Calculated effective hole mass, effective electron mass and minimum direct gap for crystals that contain sulfur

Here are effective hole mass, effective electron mass and minimum direct gap for 10 crystals that contain sulfur. None of these are measured. They were calculated with PBE in GPAW. The structures used here come from an earlier relaxation with r2SCAN.

| crystal | structure | hole mass (mₑ) | electron mass (mₑ) | minimum direct gap (eV) |
|---|---|---|---|---|
| Zn4CdSe4S | Imm2 | 0.3 | 0.10 | 1.237 |
| ZnBe5Cd3Hg3S12 | P31m | 0.4 | 0.16 | 0.811 |
| ScCdS2Cl | P2/m | 0.5 | 0.30 | 1.165 |
| Ca2SO | P4/mmm | 0.8 | 0.43 | 2.335 |
| SnSeS | Cc | 0.9 | 0.33 | 1.640 |
| Li2AsPS6 | Cm | 1.1 | 2.19 | 1.759 |
| ZrP2S6 | Fdd2 | 1.5 | 1.65 | 2.031 |
| HfP2S6 | Fdd2 | 1.5 | 1.59 | 2.338 |
| Bi5Sb3S12 | Pm | 2.8 | 0.39 | 1.356 |
| Cs3AuS | P6_3/mmc | 3.4 | 0.58 | 1.863 |

Cs3AuS has the largest effective hole mass, at 3.4 mₑ. Zn4CdSe4S has the smallest, at 0.3 mₑ. Compare effective hole mass and effective electron mass. In most cases, the crystal with the larger effective hole mass also has the larger effective electron mass. Bi5Sb3S12 and Li2AsPS6 are one exception. The effective hole mass of Bi5Sb3S12 is larger (2.8 mₑ against 1.1 mₑ). But its effective electron mass is smaller (0.39 mₑ against 2.19 mₑ). The mean effective hole mass is 0.4 mₑ for the 3 crystals that contain cadmium, and 1.7 mₑ for the others. Calculations of this kind leave one question open: can all these crystals be made? Some exist only on paper.